**Maximum atomic spin moment, density of states near the Fermi level and work function of films that contain cobalt**

Here are 9 films that contain cobalt. Their maximum atomic spin moment, density of states near the Fermi level and work function were calculated with r2SCAN in VASP. The structures were relaxed with PBE beforehand.

| crystal | crystal structure | film | max. spin moment of an atom (μB) | DOS within 0.2 eV of the Fermi level (states/eV per atom) | work function (eV) |
|---|---|---|---|---|---|
| CoCu(11-20) | R-3m | 7.5 Å | 2.02 | 0.6 | 4.4 |
| Co2Cu4Ag(100) | C2/m | 10.5 Å | 2.00 | 0.6 | 4.6 |
| CoAg(10-10) | R-3m | 5.5 Å | 2.04 | 0.7 | 4.3 |
| Al2CoCuRu2(100) | Cmmm | 4.1 Å | 1.78 | 0.7 | 4.5 |
| CoNi3Pd2(010) | Amm2 | 3.7 Å | 2.19 | 1.0 | 4.9 |
| CoNiCu(110) | I4mm | 5.3 Å | 2.07 | 1.0 | 4.7 |
| Co2Ir(11-20) | CdI2 type | 6.6 Å | 2.11 | 1.0 | 4.6 |
| Co2NiIr(100) | – | 10 Å, Co at the surface | 2.09 | 1.0 | 4.7 |
| Fe3CoNi2(010) | C2/m | 3.6 Å | 3.17 | 1.0 | 4.6 |

The density of states near the Fermi level and the maximum atomic spin moment tend to move together: higher density of states near the Fermi level, larger maximum atomic spin moment. One exception is Al2CoCuRu2(100). Its density of states near the Fermi level is higher than that of CoCu(11-20) (0.7 states/eV per atom vs 0.6 states/eV per atom), but its maximum atomic spin moment is smaller (1.78 μB vs 2.02 μB).

The maximum atomic spin moment ranges from 1.78 μB for Al2CoCuRu2(100) to 3.17 μB for Fe3CoNi2(010). Split the table: the 4 crystals that contain nickel average 2.38 μB in maximum atomic spin moment, the others 1.99 μB.